# Crystals that contain neodymium, with computed maximum atomic spin moment, density and density of states near the Fermi level

Listed below are the maximum atomic spin moment, density and density of states near the Fermi level of 16 crystals that contain neodymium. None of the values is taken from experiment: each was calculated with PBE, with VASP used for the runs.

\begin{tabular}{lrrrr}
\hline
crystal & structure & max. spin moment of an atom (μB) & density (g/cm³) & DOS within 0.2 eV of the Fermi level (states/eV per atom) \\
\hline
NaNdZr2O6 & Fm-3m & 2.997 & 5.223 & 0.8 \\
NdTiSO2 & P4/mmm & 3.234 & 5.603 & 0.9 \\
NdAuIrSi3 & P-6m2 & 3.099 & 9.738 & 1.1 \\
NdFe2Sb2 & I4/mmm & 3.273 & 7.662 & 1.5 \\
Nd2VCrO6 & P4/mmm & 3.161 & 7.024 & 1.5 \\
NdNiO3 & cubic perovskite & 2.860 & 7.665 & 1.7 \\
NdFeO3 & cubic perovskite & 3.048 & 7.344 & 1.7 \\
NdPt5 & P6/mmm & 3.036 & 16.521 & 1.7 \\
NdSn2Pb & P4/mmm & 3.152 & 8.688 & 1.7 \\
LiNdHg2 & Heusler & 3.248 & 9.214 & 2.1 \\
NdO & P6\_3/mmc & 3.260 & 7.043 & 2.5 \\
NdTe & rock salt & 3.289 & 6.746 & 2.5 \\
LaNd & R-3m & 3.290 & 6.622 & 2.7 \\
NdY & R-3m & 3.282 & 5.761 & 3.6 \\
Ba2NdIn & Heusler & 3.479 & 5.351 & 5.1 \\
NdO & zinc blende & 3.265 & 6.610 & 6.0 \\
\hline
\end{tabular}

- A tendency can be seen in the table: where the density of states near the Fermi level is higher, the maximum atomic spin moment is usually larger too.
- The trend does not hold for NdNiO3 and NdTiSO2: although NdNiO3 has the higher density of states near the Fermi level of the two (1.7 states/eV per atom against 0.9 states/eV per atom), its maximum atomic spin moment of 2.860 μB is smaller than the 3.234 μB of NdTiSO2.
- A further exception is given by NdFeO3 and NdFe2Sb2: NdFeO3 has the higher density of states near the Fermi level (1.7 states/eV per atom against 1.5 states/eV per atom), yet its maximum atomic spin moment of 3.048 μB is smaller than the 3.273 μB found for NdFe2Sb2.
- At one end of the range lies Ba2NdIn, whose maximum atomic spin moment of 3.479 μB is the largest in the table. At the other end lies NdNiO3, with 2.860 μB.

With PBE, volumes are usually slightly overestimated, and the densities slightly underestimated.